Band gap, density and lattice parameter a of crystals of space group P3m1: calculated values

We calculated the band gap, density and lattice parameter a of 9 crystals of space group P3m1 using RPBE as implemented in Quantum ESPRESSO. The table below collects the values. The volumes from RPBE are usually a little larger than measured, so the densities here were likely slightly too low.

```
crystal    band gap (eV)  density (g/cm³)  a (Å)
TaNbN                0.0            11.51  3.135
TaVN                 0.0            11.03  3.026
CdGeN2               0.0             6.15  3.361
Sn3C                 0.0             5.99  3.502
ZnCd2SeS2            1.1             4.57  4.200
ScGaN2               2.1             4.40  3.410
Al3InN4              1.4             4.33  3.244
YAlN2                1.8             4.06  3.507
ScAlN2               3.2             3.25  3.353
```

Broadly, the crystals with the higher densities were those with the smaller band gaps. Not every pair followed this tendency. ScGaN2 had the higher density (4.40 g/cm³ against 4.33 g/cm³ for Al3InN4), yet its band gap was larger: 2.1 eV against 1.4 eV.